18 crystals that contain selenium. Columns: minimum direct gaps. Values calculated with PBE+D3(BJ), run in CP2K 2026.2. Geometry from a prior relaxation with PBEsol. Mean atomic mass: taken from the formula, not computed.

| crystal | minimum direct gap (eV) | mean atomic mass (u) |
|---|---|---|
| La2SeO2 (P-3m1) | 2.80 | 77.8 |
| ZnHgSiSe2S2 (P-4) | 1.45 | 73.7 |
| ZnSe2O5 (C2/c) | 3.21 | 37.9 |
| Hg3Pb3Te4Se2 (P3m1) | 0.26 | 157.6 |
| Mg3Se2S (I-4m2) | 2.66 | 43.8 |
| Mg5Zn3Se8 (R3m) | 0.45 | 59.3 |
| Mg3Se2S (Cmc2_1) | 2.69 | 43.8 |
| Mg2SeS (R-3m) | 2.51 | 39.9 |
| ZnSe (wurtzite) | 1.35 | 72.2 |
| Al2Ga2Bi2Se9 (Pbam) | 0.51 | 88.1 |
| AlCuSe2 (I-42d) | 0.93 | 62.1 |
| CsSeCN (Pnma) | 3.79 | 59.5 |
| ZnSe2 (Pa-3) | 0.84 | 74.4 |
| Zn3HgSe4 (Pm) | 0.49 | 89.1 |
| Zn3Cd2HgSe6 (P3m1) | 0.23 | 91.3 |
| Mg5SeS4 (R3m) | 2.58 | 32.9 |
| AlGaSe3 (Cm) | 0.94 | 66.7 |
| AlInAg2Se4 (I-4) | 0.52 | 84.2 |

In most rows a larger minimum direct gap goes with a lower mean atomic mass. La2SeO2 and Mg5Zn3Se8 go against the trend. Minimum direct gap: 2.80 eV and 0.45 eV. Mean atomic mass: 77.8 u and 59.3 u, so the mean atomic mass of La2SeO2 is higher. Averaged over the 4 crystals that contain mercury, the minimum direct gap is 0.61 eV. Over the rest it is 1.84 eV. Of all entries, CsSeCN has the largest minimum direct gap and Zn3Cd2HgSe6 the smallest (3.79 eV and 0.23 eV).